## The minimum optical phonon frequency and lattice parameter a of crystals of space group Pmm2

In the following table I have gathered the minimum optical phonon frequency and lattice parameter a of 10 crystals of space group Pmm2, which were obtained from r2SCAN calculations carried out in GPAW. Unlike the other columns, the mean atomic mass was not calculated but taken from the formula of each crystal.

| crystal | mean atomic mass (u) | min. optical phonon at Γ (cm⁻¹) | a (Å) |
|---|---|---|---|
| Si3Ge5 | 56 | 87 | 3.953 |
| MgHgTeSe | 108 | 27 | 4.486 |
| Si3Ge4Sn | 62 | 67 | 4.020 |
| Si2GeSn | 62 | 87 | 4.064 |
| MgZnTeSe | 74 | 63 | 4.240 |
| ZnHgTeS | 106 | 31 | 4.179 |
| Si4Ge3Sn | 56 | 77 | 4.009 |
| InCuSeS | 72 | 56 | 4.014 |
| SiGe7 | 67 | 80 | 3.997 |
| MgCdTeSe | 86 | 50 | 4.451 |

In the series MgZnTeSe 63 cm⁻¹, MgCdTeSe 50 cm⁻¹, MgHgTeSe 27 cm⁻¹, only one element changes as it moves down a group of the periodic table, and the minimum optical phonon frequency falls at each step. In most cases, the crystals with a higher minimum optical phonon frequency are the ones whose mean atomic mass is lower, so the two properties tend to change in opposite directions.

An example that breaks the trend is Si2GeSn, whose minimum optical phonon frequency of 87 cm⁻¹ is higher than the 77 cm⁻¹ of Si4Ge3Sn, but whose mean atomic mass of 62 u is higher than the 56 u of Si4Ge3Sn. The mean minimum optical phonon frequency of the other crystals is 45 cm⁻¹, while the 5 that contain germanium reach a mean of 80 cm⁻¹.